# Calculated density of states near the Fermi level, volume per atom and formation energy for crystals of space group I-4m2 that contain nitrogen

Below are the density of states near the Fermi level, volume per atom and formation energy of 11 crystals of space group I-4m2 that contain nitrogen. We calculated them with PBE, using Quantum ESPRESSO.

| crystal | DOS within 0.2 eV of the Fermi level (states/eV per atom) | volume per atom (Å³) | formation energy (eV/atom) |
|---|---|---|---|
| CaMgTa2N4 | 0.282 | 11.2 | -1.0397 |
| TiMoN | 0.565 | 12.1 | -0.8214 |
| SrMgTa2N4 | 0.350 | 12.1 | -0.7348 |
| TiSiN | 0.733 | 11.4 | -0.5444 |
| ScCu2IN2 | 0.324 | 14.6 | -0.2729 |
| MgTa2PbN4 | 0.422 | 12.1 | -0.2260 |
| AlCu2IN2 | 0.255 | 13.8 | 0.0619 |
| AlGa2Sb2N | 0.330 | 22.8 | 0.1496 |
| In3Sb2N | 0.332 | 28.2 | 0.2186 |
| In3SbN2 | 0.336 | 21.6 | 0.2542 |
| W4SN | 0.842 | 14.0 | 0.4506 |

Of all the crystals here, In3Sb2N has the largest volume per atom: 28.2 Å³. At the other end sits CaMgTa2N4, with 11.2 Å³. Crystals with a higher formation energy tend to have a larger volume per atom as well. The rule is not strict. W4SN and AlGa2Sb2N break the pattern. With 0.4506 eV/atom against 0.1496 eV/atom, W4SN has the higher formation energy. Its volume per atom of 14.0 Å³ is smaller than the 22.8 Å³ of AlGa2Sb2N.